## Distance to the site's neighbours, change in volume per atom and substitution energy of point defects in crystals that contain iodine: calculated values

The table lists the calculated distance to the site's neighbours, change in volume per atom and substitution energy of 13 point defects in crystals that contain iodine, obtained at the PET-OMat-S level with UPET.

```
crystal      crystal structure                                                               defect  mean distance to neighbours (Å)  change in volume (%)  substitution energy (eV)
GaCuI4                     I-4                                           Sn-doped, cell of 30 atoms                            2.942                   3.7                       0.9
Cs2ZrI6                  Fm-3m                                           Sb-doped, cell of 36 atoms                            3.025                   1.1                       3.4
CsRb3ICl3                Pm-3m                                           Te-doped, cell of 32 atoms                            3.456                   0.5                       2.2
Cs2PtI6                  Fm-3m                                           Ga-doped, cell of 36 atoms                            2.847                   0.0                      -0.3
Cs2IBr                  I4/mmm  Te-doped, −0.8% biaxial strain in the (001) plane, cell of 32 atoms                            3.884                   0.9                       2.7
Cs3La3Si2I4                 Cc                                           Ca-doped, cell of 24 atoms                            3.022                   0.0                       0.1
NaI                     I4/mmm  Hg-doped, −1.2% biaxial strain in the (001) plane, cell of 32 atoms                            3.349                   1.0                       2.7
Cs2SnI4Br2              I4/mmm                                           Te-doped, cell of 36 atoms                            2.857                   0.1                       2.2
ZnAg2I4                 Pmn2_1                                           Cd-doped, cell of 28 atoms                            2.838                   1.4                       0.0
K3I2Cl                   P-3m1                                           Te-doped, cell of 24 atoms                            3.507                   0.1                       2.3
ScSnSe2I                 I-4m2                                           Al-doped, cell of 25 atoms                            2.789                  -3.5                       0.1
GdBi2IO4                P4/mmm                                           La-doped, cell of 32 atoms                            2.508                   1.1                       0.0
Pd8PI                      P-4                                           Te-doped, cell of 40 atoms                            2.586                   2.0                       1.5
```

Among these crystals, Te-doped Cs2IBr had the largest distance to the site's neighbours, at 3.884 Å, and La-doped GdBi2IO4 the smallest, at 2.508 Å. The distance to the site's neighbours and the substitution energy tended to go up together in this table. One exception was Ga-doped Cs2PtI6 compared with Te-doped Pd8PI. Its distance to the site's neighbours was larger, at 2.847 Å versus 2.586 Å, but its substitution energy, at -0.3 eV, was lower than the 1.5 eV of Te-doped Pd8PI. The distance to the site's neighbours hardly separated Te-doped Cs2SnI4Br2 from Cd-doped ZnAg2I4 (2.857 Å against 2.838 Å). The substitution energy did, at 2.2 eV against 0.0 eV.